### Reading a table of crystals of space group Pm-3m that contain thallium: density and volume per atom

The density and volume per atom of 12 crystals of space group Pm-3m that contain thallium appear in the table that follows. They come from calculations with PBE, carried out in VASP 6.6.1. The mean atomic mass is not a result of the calculations. It follows directly from the chemical formula.

\begin{tabular}{lrrr}
\hline
crystal & mean atomic mass (u) & density (g/cm³) & volume per atom (Å³) \\
\hline
Be6Tl & 36.92 & 3.30 & 18.58 \\
Al7Tl & 49.16 & 3.80 & 21.46 \\
Mg4TlF3 & 44.82 & 4.21 & 17.70 \\
Zn6Tl & 85.24 & 4.41 & 32.07 \\
Mg3TlF & 59.26 & 5.04 & 19.53 \\
Sr2Tl3 & 157.68 & 5.65 & 46.31 \\
Tl3Te2 & 173.67 & 6.54 & 44.13 \\
Zn4Tl & 93.18 & 6.91 & 22.38 \\
BaTl3B & 152.26 & 8.71 & 29.03 \\
TlRh4 & 123.20 & 8.79 & 23.28 \\
Tl & 204.38 & 9.89 & 34.31 \\
Tl3BiO4 & 110.76 & 10.63 & 17.31 \\
\hline
\end{tabular}

As a general tendency, where the volume per atom is larger, the mean atomic mass is higher too. Compare Al7Tl with Tl3BiO4: Al7Tl has the larger volume per atom, 21.46 Å³ as against 17.31 Å³, and yet its mean atomic mass (49.16 u) is lower than that of Tl3BiO4 (110.76 u).

Comparing Zn6Tl with TlRh4 gives another exception. Although Zn6Tl has the larger volume per atom, at 32.07 Å³ against 23.28 Å³, its mean atomic mass of 85.24 u is lower than the 123.20 u found for TlRh4. Of all the crystals listed, Sr2Tl3 has the largest volume per atom (46.31 Å³) and Tl3BiO4 the smallest (17.31 Å³).

It is usual for PBE to give slightly larger volumes than those measured, so the densities it gives are slightly low.